### Computed effective hole mass, elastic constant C11 and elastic constant C13 for crystals of space group P4/mmm

The table holds 9 crystals of space group P4/mmm with their effective hole mass, elastic constant C11 and elastic constant C13, all calculated with LDA using VASP.

```json
[
  {"crystal": "Ba2ScTaO6", "hole mass (mₑ)": 1.56, "C11 (GPa)": 359.74, "C13 (GPa)": 88.4},
  {"crystal": "Ca2TiSnO6", "hole mass (mₑ)": 1.11, "C11 (GPa)": 320.10, "C13 (GPa)": 99.3},
  {"crystal": "La2ScAlO6", "hole mass (mₑ)": 0.73, "C11 (GPa)": 387.21, "C13 (GPa)": 106.7},
  {"crystal": "Li5InTeN2", "hole mass (mₑ)": 0.64, "C11 (GPa)": 77.99, "C13 (GPa)": 25.9},
  {"crystal": "Li5AlTeN2", "hole mass (mₑ)": 0.54, "C11 (GPa)": 82.10, "C13 (GPa)": 21.4},
  {"crystal": "Li5GaTeN2", "hole mass (mₑ)": 0.54, "C11 (GPa)": 70.03, "C13 (GPa)": 24.2},
  {"crystal": "TaAlPb2O6", "hole mass (mₑ)": 0.44, "C11 (GPa)": 390.75, "C13 (GPa)": 124.7},
  {"crystal": "NbAlPb2O6", "hole mass (mₑ)": 0.42, "C11 (GPa)": 368.96, "C13 (GPa)": 125.6},
  {"crystal": "CsPbBr2Cl", "hole mass (mₑ)": 0.12, "C11 (GPa)": 63.95, "C13 (GPa)": 8.1}
]
```

The elastic constant C11 of TaAlPb2O6, 390.75 GPa, is the highest elastic constant C11 here, while that of CsPbBr2Cl, 63.95 GPa, is the lowest elastic constant C11. The elastic constant C11 and the elastic constant C13 tend to rise together in this table, although a few rows break the pattern. Compare Ba2ScTaO6 and Ca2TiSnO6. The elastic constant C11 of Ba2ScTaO6 is higher (359.74 GPa against 320.10 GPa), and still its elastic constant C13 is lower (88.4 GPa against 99.3 GPa).